Using VASP 6.6.1 with LAK, we calculated the mean nearest-neighbour distance, formation energy and minimum direct gap for 7 crystals of space group P-3m1. The table shows what came out.

| crystal | mean nearest-neighbour distance (Å) | formation energy (eV/atom) | minimum direct gap (eV) |
|---|---|---|---|
| YScAl2O6 | 1.929 | -3.5695 | 5.2 |
| Cs2NaI3 | 3.608 | -1.7622 | 4.0 |
| Mg3Sb2 | 2.910 | -0.3195 | 1.7 |
| ScAl2InO6 | 1.931 | -3.1310 | 4.0 |
| MgBe2P2 | 2.302 | -0.5088 | 3.4 |
| Mg3As2 | 2.673 | -0.6203 | 2.1 |
| HfSiO4 | 1.736 | -3.1574 | 3.8 |

On the whole, the formation energy goes down as the minimum direct gap goes up: where the minimum direct gap is larger, the formation energy tends to be lower. Not every pair fits. Cs2NaI3 has a minimum direct gap of 4.0 eV and HfSiO4 one of 3.8 eV, so the minimum direct gap of Cs2NaI3 is larger, but the formation energy of Cs2NaI3 is higher: -1.7622 eV/atom, compared with -3.1574 eV/atom for HfSiO4. Among the crystals that contain magnesium, 3 in all, the mean minimum direct gap is 2.4 eV, while the remaining crystals average 4.2 eV. The largest minimum direct gap belongs to YScAl2O6 (5.2 eV). The smallest minimum direct gap belongs to Mg3Sb2 (1.7 eV).